### Density and formation energy in crystals of four elements, computed values

Here you find calculated density and formation energy for 11 crystals of four elements. The method is rev-vdW-DF2, and the program is VASP.

```
crystal               density (g/cm³)  formation energy (eV/atom)
GaB7P4N4 (Pmm2)                  2.66                       −0.36
Na2La2AsCl5 (I4/mmm)             3.04                       −1.93
Si6Ge2SnC5 (R3m)                 4.09                        0.24
CdSiSbCl (P3m1)                  4.33                        0.01
GeSnSb4S8 (Cm)                   4.63                       −0.36
TiVSe3S (P3m1)                   5.10                       −0.99
ReSn2Se3S3 (P3m1)                6.12                       −0.27
Ge2BiSbSe5 (R3m)                 6.13                       −0.26
ZnPbBiI (P-6m2)                  7.24                       −0.15
VInPb2O6 (Pmm2)                  7.63                       −1.84
Ta2W2Te7Se (Pm)                  9.23                       −0.24
```

We find no clear link between formation energy and density in this data. The density is highest for Ta2W2Te7Se (9.23 g/cm³) and lowest for GaB7P4N4 (2.66 g/cm³). Of the crystals listed, 4 contain selenium. Their density averages 6.64 g/cm³, against 4.80 g/cm³ for the others. Whether all of these crystals can be made is not clear from these calculations. Some of them exist only on paper.